This table contains 12 silicon vacancies in crystals that contain germanium together with their outward shift of the neighbours, maximum shift of a host atom and defect formation energy. None of the values were taken from elsewhere, since I calculated all of them with PET-OMat-S in UPET.

| crystal | crystal structure | defect | mean outward shift of neighbours (Å) | max. shift of a host atom (Å) | defect formation energy (eV) |
|---|---|---|---|---|---|
| Si4GeSn2C5 | Pm | Si vacancy (site 4 of 4), cell of 23 atoms | 0.29 | 0.416 | 6.20 |
| Si5Ge3 | C2/c | Si vacancy (site 2 of 3), cell of 31 atoms | -0.26 | 0.430 | 2.98 |
| Si4GeSnC4 | P3m1 | Si vacancy (site 1 of 4), cell of 29 atoms | 0.06 | 0.363 | -1.02 |
| Si5Ge2 | Cm | Si vacancy (site 4 of 10), cell of 27 atoms | -0.22 | 0.344 | 2.74 |
| SiGe5 | P-3m1 | Si vacancy, cell of 35 atoms | -0.23 | 0.494 | 2.54 |
| WSiGe | I4mm | Si vacancy, cell of 26 atoms | 0.00 | 0.193 | 1.55 |
| Ta2W3Si5Ge5 | Cm | Si vacancy (next to 3 Ge, 2 Si, 1 Ta and 4 W), cell of 44 atoms | -0.01 | 0.164 | 2.03 |
| W2MoSi4Ge2 | Fmm2 | Si vacancy (next to 2 Ge, 3 Mo, 3 Si and 2 W), cell of 26 atoms | 0.01 | 0.120 | 1.99 |
| Ti2SiGe | Pmmm | Si vacancy, cell of 31 atoms | -0.02 | 0.130 | 1.78 |
| Si5GeC4 | Cm | Si vacancy (site 5 of 5), cell of 29 atoms | 0.02 | 1.901 | 0.40 |
| SiGe3 | C2/m | Si vacancy, +0.8% biaxial strain in the (100) plane, cell of 31 atoms | -0.30 | 0.334 | 2.54 |
| Si4GeC3 | P-4m2 | Si vacancy (next to 4 C), cell of 31 atoms | 0.18 | 0.184 | 3.67 |

I could not find any clear relation between the defect formation energy and the maximum shift of a host atom in this table. I found the highest defect formation energy for the Si vacancy in Si4GeSn2C5, at 6.20 eV, while the lowest belongs to the Si vacancy in Si4GeSnC4, at -1.02 eV.

All defects I considered are neutral. Their energies refer to atoms exchanged with the pure elements.